For 10 point defects in crystals that contain nickel, the table reports the density of states near the Fermi level, change in volume per atom and distance to the site's neighbours. These are calculated values: VASP 6.6.1 was used with PBEsol throughout.

```
crystal     crystal structure                                            defect  DOS within 0.4 eV of the Fermi level (states/eV per atom)  change in volume (%)  mean distance to neighbours (Å)
CoNiSi4                P4/mmm   6.25% As, −1% biaxial strain in the (001) plane                                                       0.20                 0.951                           2.3377
NiPtSi           half-Heusler                        Cu-doped, cell of 24 atoms                                                       0.48                -0.685                           2.3514
NiS                 NiAs type                                          16.7% Cu                                                       0.68                 1.989                           2.4414
ZrNi2             cubic Laves                        Pt-doped, cell of 24 atoms                                                       1.02                 1.711                           2.5112
Fe2CoNi                P4/mmm                                          12.5% Ga                                                       1.05                 0.236                           2.5143
ZrAlNi                  P-62m                                          11.1% Au                                                       0.58                 2.171                           2.5598
ThNi2Ge2               I4/mmm  25% Sb, +0.75% biaxial strain in the (001) plane                                                       0.50                 3.026                           2.5657
CoNi3Si8                 Cmmm                                          12.5% As                                                       0.29                 3.768                           2.5936
Al3CoNiRu                P3m1                        Pb-doped, cell of 36 atoms                                                       0.49                 2.498                           2.7568
Al4NiPt2Ir               Pmm2                                          12.5% Cd                                                       0.36                 3.463                           2.8749
```

Looking at the distance to the site's neighbours and the change in volume per atom side by side, the two tend to rise together. Fe2CoNi with 12.5% Ga and NiS with 16.7% Cu go against this tendency. The distance to the site's neighbours of Fe2CoNi with 12.5% Ga (2.5143 Å) is larger than that of NiS with 16.7% Cu (2.4414 Å), yet its change in volume per atom (0.236 %) is smaller than the change in volume per atom of NiS with 16.7% Cu (1.989 %). The largest distance to the site's neighbours in the table belongs to Al4NiPt2Ir with 12.5% Cd, at 2.8749 Å. The smallest belongs to CoNiSi4 with 6.25% As, at 2.3377 Å.